Log entry: band gap and ionisation energy of films with (100) faces

Here are band gap and ionisation energy for 15 films with (100) faces. All values come from PBEsol calculations run in VASP 6.6.1.

| crystal | crystal structure | film | band gap (eV) | ionisation energy (eV) |
|---|---|---|---|---|
| Al2O3(100) | C2/m | 17.2 Å | 4.334 | 6.9 |
| BaCaH2Cl2(100) | – | 9 Å, Ca at the surface | 3.760 | 5.9 |
| LiGaS2(100) | Pna2_1 | 13.1 Å | 2.453 | 6.1 |
| Mg3TeSeS(100) | Imm2 | 8.5 Å | 2.145 | 5.6 |
| Al3In2P5(100) | Imm2 | 4.0 Å | 2.063 | 5.8 |
| ZrSeO(100) | P4/nmm | 9.1 Å | 1.017 | 5.2 |
| CsRbO2(100) | Imm2 | 10.5 Å | 0.998 | 2.0 |
| ZnO(100) | P4_2/mnm | 11.1 Å | 0.956 | 5.7 |
| Si3Sn(100) | Pmma | 7.9 Å, H-capped | 0.857 | 4.6 |
| In2PN(100) | Pmn2_1 | 7.6 Å | 0.853 | 5.3 |
| TeSe5(100) | C2 | 21.0 Å | 0.453 | 5.5 |
| Zn2GeSnAs4(100) | I-4 | 14.4 Å | 0.430 | 5.0 |
| Al2Ga3Sb4P(100) | Imm2 | 8.5 Å | 0.338 | 4.7 |
| Si4GeC(100) | Imm2 | 3.6 Å | 0.204 | 4.4 |
| PaSbAs(100) | – | 9 Å, As at the surface | 0.187 | 4.4 |

- Roughly speaking, band gap follows ionisation energy: a higher ionisation energy mostly goes with a larger band gap.
- Zn2GeSnAs4(100) and CsRbO2(100) don't fit this. The ionisation energy of Zn2GeSnAs4(100) is higher (5.0 eV vs. 2.0 eV), but its band gap of 0.430 eV is smaller than the 0.998 eV of CsRbO2(100).
- BaCaH2Cl2(100) and Al3In2P5(100) sit side by side in ionisation energy, at 5.9 eV and 5.8 eV, but come apart in band gap, at 3.760 eV and 2.063 eV.